The table lists the density and mean nearest-neighbour distance of 6 crystals that contain gold, which we calculate with PBE+SOC in the unnamed code. Unlike the other columns, the mean atomic mass results from the formula alone.

| crystal | structure | density (g/cm³) | mean atomic mass (u) | mean nearest-neighbour distance (Å) |
|---|---|---|---|---|
| AgAu3 | Cu3Au type | 16.4 | 174.69 | 2.926 |
| LiAu | CsCl type | 11.3 | 101.95 | 2.691 |
| NaAuTe | P4/nmm | 7.5 | 115.85 | 3.017 |
| CsAu | CsCl type | 6.6 | 164.94 | 3.779 |
| RbAu | CsCl type | 6.4 | 141.22 | 3.630 |
| NaAuCl2 | P3m1 | 4.3 | 72.72 | 2.610 |

In most cases a larger mean nearest-neighbour distance comes with a higher mean atomic mass. A comparison of RbAu and AgAu3 runs against this tendency. RbAu has the larger mean nearest-neighbour distance of the two (3.630 Å against 2.926 Å), while its mean atomic mass (141.22 u) is lower than that of AgAu3 (174.69 u).